Calculated Drude plasma energy and Debye temperature for 12 crystals that contain carbon are given in the table. The calculations used PBEsol as implemented in the unnamed plane-wave code. The mean atomic mass requires no calculation beyond the formula itself.

| crystal | structure | Drude plasma energy (eV) | mean atomic mass (u) | elastic Debye temperature (K) |
|---|---|---|---|---|
| NbAlC2 | R-3m | 4.878 | 35.98 | 746.5 |
| Nb2Si2CN | P4mm | 5.835 | 44.67 | 669.6 |
| V2GaC | R-3m | 4.052 | 45.90 | 565.2 |
| HfTi2C3 | Immm | 3.434 | 51.71 | 712.2 |
| Zr2NbCN2 | P-3m1 | 5.917 | 52.56 | 702.2 |
| TiWC2 | Pmm2 | 4.453 | 63.93 | 560.5 |
| Nb2C | CdI2 type | 3.191 | 65.94 | 376.2 |
| VWPC | R3m | 4.095 | 69.44 | 494.4 |
| HfTiWC3 | P3m1 | 4.326 | 74.37 | 638.4 |
| TaNbC2 | P-4m2 | 5.650 | 74.47 | 404.5 |
| Ta2NbC3 | P-3m1 | 7.541 | 81.81 | 636.1 |
| ZrWC | P3m1 | 1.753 | 95.69 | 340.7 |

Crystals with a higher mean atomic mass tend to have a lower Debye temperature, although the trend is not strict. An exception is Ta2NbC3: its mean atomic mass (81.81 u) is higher than that of Nb2C (65.94 u), yet its Debye temperature (636.1 K) is higher than that of Nb2C (376.2 K). With mean atomic masses of 74.37 u and 74.47 u, HfTiWC3 and TaNbC2 hardly differ in this respect, whereas their Debye temperatures of 638.4 K and 404.5 K do. Of the crystals listed, NbAlC2 has the highest Debye temperature, at 746.5 K, while ZrWC has the lowest, at 340.7 K. Some of the crystals considered exist only on paper, and calculations of this type do not indicate which of them can be made.